**Overview of formation energy, bulk modulus and mean nearest-neighbour distance in crystals that contain niobium**

Here you will find 7 crystals that contain niobium together with their formation energy, bulk modulus and mean nearest-neighbour distance. Every value comes from a PBEsol calculation run in GPAW.

\begin{tabular}{lrrrr}
\hline
crystal & structure & formation energy (eV/atom) & bulk modulus (GPa) & mean nearest-neighbour distance (Å) \\
\hline
HfNbCN & P4/mmm & -1.172 & 297 & 2.2320 \\
TaNbP2 & Pc & -1.076 & 211 & 2.5138 \\
Nb4Co4SiGe3 & P-43m & -0.617 & 202 & 2.4290 \\
Nb3Ge & Pm-3n & -0.345 & 189 & 2.6252 \\
K2NbSbO6 & Fm-3m & -2.141 & 176 & 2.1458 \\
TiNbAlW & P4mm & -0.226 & 172 & 2.7373 \\
Li3NbTe4 & P-43m & -0.594 & 8 & 2.6689 \\
\hline
\end{tabular}

The mean nearest-neighbour distance spans from 2.1458 Å for K2NbSbO6 up to 2.7373 Å for TiNbAlW. On the whole, mean nearest-neighbour distance and formation energy rise together here: a larger mean nearest-neighbour distance usually comes with a higher formation energy. An example that goes the other way: the mean nearest-neighbour distance of TaNbP2 (2.5138 Å) is larger than that of Nb4Co4SiGe3 (2.4290 Å), and still TaNbP2 has a lower formation energy, −1.076 eV/atom compared with −0.617 eV/atom.